Results for crystals that contain tin: longitudinal speed of sound, mean nearest-neighbour distance, Young's modulus and Debye temperature

Calculations with rev-vdW-DF2 in CP2K 2026.2 were carried out for 13 crystals that contain tin, and the resulting longitudinal speed of sound, mean nearest-neighbour distance, Young's modulus and Debye temperature are collected below.

| crystal | structure | longitudinal speed of sound (km/s) | mean nearest-neighbour distance (Å) | Young's modulus (GPa) | elastic Debye temperature (K) |
|---|---|---|---|---|---|
| SnC3 | P-4m2 | 7.32 | 1.8181 | 258 | 616.11 |
| Si2SnC | Fmm2 | 6.37 | 2.0077 | 139 | 457.83 |
| SnC | zinc blende | 5.92 | 2.2135 | 205 | 466.05 |
| SrSnO3 | cubic perovskite | 6.49 | 2.2314 | 221 | 528.40 |
| Si2GeSn | P-4m2 | 5.40 | 2.5049 | 106 | 367.17 |
| HfSnTe2S2 | Imma | 3.05 | 2.6769 | 44 | 184.56 |
| GeSn | zinc blende | 3.87 | 2.7008 | 67 | 238.96 |
| ScAuSn | half-Heusler | 4.19 | 2.8137 | 118 | 267.67 |
| KSnP | P6_3mc | 3.94 | 2.8573 | 47 | 247.72 |
| YAuSn | half-Heusler | 3.97 | 2.9115 | 108 | 246.76 |
| Sn5Te4Se | I4/mmm | 3.61 | 3.1494 | 68 | 220.30 |
| LaSn3 | Cu3Au type | 3.43 | 3.4479 | 61 | 196.15 |
| LaSn2Pb | P4/mmm | 3.11 | 3.4754 | 56 | 173.84 |

The highest Debye temperature in the table is found for SnC3 (616.11 K), the lowest for LaSn2Pb (173.84 K). Crystals with a higher longitudinal speed of sound tend to have a higher Debye temperature as well, though not without exceptions.

One departure from this is found for Si2SnC compared with SnC. The longitudinal speed of sound is higher for Si2SnC (6.37 km/s against 5.92 km/s), but the Debye temperature is lower (457.83 K against 466.05 K). Averaged over the 3 crystals that contain carbon, the Debye temperature is 513.33 K. For the remaining crystals the average is 267.15 K.